Using rSCAN as implemented in VASP, we computed the band gaps of 12 crystals of space group Cm. The table below summarizes these values. Before these calculations, the structures had been relaxed with PBE. The mean atomic mass in the table is not a calculated result, but follows directly from the chemical formula. It should be kept in mind that the calculations say nothing about whether each of these crystals can actually be made, and some are known only on paper.

```
crystal         band gap (eV)  mean atomic mass (u)
Sc2AlGaO6               3.323                    28
HfTi2GeO8               2.782                    40
ScAl2GaB2N6             2.511                    23
Mg2TiSiO6               2.403                    22
AlGa4As4P               1.163                    64
Zn3AlGa2Tl3O12          0.867                    56
In2Cd3SiO8              0.825                    52
Cd4HgTe3S2              0.461                   110
AlIn4As4P               0.293                    82
Al2In3BAs6              0.233                    72
La2Ga3Ir2Sb3            0.000                   124
Ga2In3Sb2P3             0.000                    82
```

Crystals with a higher mean atomic mass tend to have a smaller band gap. An exception is Sc2AlGaO6: its mean atomic mass is higher than that of Mg2TiSiO6 (28 u against 22 u), yet its band gap is larger (3.323 eV against 2.403 eV).

Another case that runs against the trend involves AlGa4As4P and In2Cd3SiO8. Although the mean atomic mass of AlGa4As4P is higher (64 u versus 52 u), its band gap (1.163 eV) is larger than that of In2Cd3SiO8 (0.825 eV). Of the entries, 5 crystals contain oxygen, and their mean band gap is 2.040 eV, whereas the remaining crystals average 0.666 eV.